The following table contains calculated density of states near the Fermi level and change in volume per atom for 7 tantalum-doped crystals that contain gold. All calculations used PBEsol and were run in the unnamed plane-wave code.

```
crystal     crystal structure                      defect  DOS within 0.4 eV of the Fermi level (states/eV per atom)  change in volume (%)
V2AuPdS4                P-3m1  Ta-doped, cell of 32 atoms                                                      0.385                  1.76
TiAu2                  I4/mmm  Ta-doped, cell of 27 atoms                                                      0.698                  0.43
Ti2CuAuSi4              P-4m2  Ta-doped, cell of 32 atoms                                                      0.404                  0.42
Ti3Au                   Pm-3n  Ta-doped, cell of 32 atoms                                                      1.036                  0.29
Au5Sn                     R32  Ta-doped, cell of 24 atoms                                                      0.353                  0.16
NbAu2                  P6/mmm  Ta-doped, cell of 27 atoms                                                      0.358                 −0.01
AuSn                NiAs type  Ta-doped, cell of 32 atoms                                                      0.429                 −0.73
```

Within this set, the change in volume per atom shows no systematic dependence on the density of states near the Fermi level.